### Films that contain phosphorus: electron affinity, mean nearest-neighbour distance and band gap

The table lists the electron affinity, mean nearest-neighbour distance and band gap of 6 films that contain phosphorus, as calculated with PBE in VASP 6.6.1.

| crystal | crystal structure | film | electron affinity (eV) | mean nearest-neighbour distance (Å) | band gap (eV) |
|---|---|---|---|---|---|
| In2PN(11-20) | P3m1 | 9.7 Å | 4.734 | 2.25 | 0.3 |
| Al5P4N(100) | Imm2 | 7.5 Å | 4.144 | 2.16 | 1.5 |
| AlBPN(11-20) | P3m1 | 4.8 Å | 3.967 | 1.69 | 1.4 |
| GaP(10-10) | wurtzite | 10.1 Å | 3.787 | 2.34 | 1.5 |
| SrCdPbP2(0001) | – | 15 Å, Pb at the surface | 3.101 | 2.84 | 0.4 |
| Mg3P2(111) | Pn-3m | 7.0 Å | 2.906 | 2.53 | 1.4 |

The electron affinity of In2PN(11-20), 4.734 eV, is the largest value in the table. At the other end, 2.906 eV is obtained for Mg3P2(111). Crystals with a larger mean nearest-neighbour distance tend to have a smaller electron affinity.

An exception is found for In2PN(11-20) and AlBPN(11-20): the mean nearest-neighbour distance of In2PN(11-20) is larger (2.25 Å against 1.69 Å), yet its electron affinity is larger (4.734 eV against 3.967 eV). Averaged over the 3 crystals that contain nitrogen, the electron affinity is 4.282 eV. For the remaining crystals, the average is 3.265 eV.